The following table covers 9 crystals of space group P-6m2 that contain sulfur and gives their maximum atomic spin moments as calculated with PBEsol in CP2K. These calculations use structures previously relaxed with PBE+D3(BJ). The calculations do not produce the mean atomic mass. The formula determines it.

```
crystal,mean atomic mass (u),max. spin moment of an atom (μB)
TaVS4,60.0,0.89
VWS4,60.5,0.74
NbReMo2S8,60.6,0.00
TaMnS4,60.7,1.49
TaFeS4,60.8,0.00
ReTeS,115.3,0.36
NbFeS4,46.2,0.00
TiWTe2S2,91.8,0.00
TaV2MoS8,52.9,0.93
```

The mean atomic mass hardly separates VWS4 (60.5 u) from NbReMo2S8 (60.6 u), while the maximum atomic spin moment does: 0.74 μB against 0.00 μB. Across the table, the mean atomic mass and the maximum atomic spin moment vary without a clear connection. Splitting the table, the 4 crystals that contain tantalum give a mean maximum atomic spin moment of 0.83 μB, the remaining ones 0.22 μB.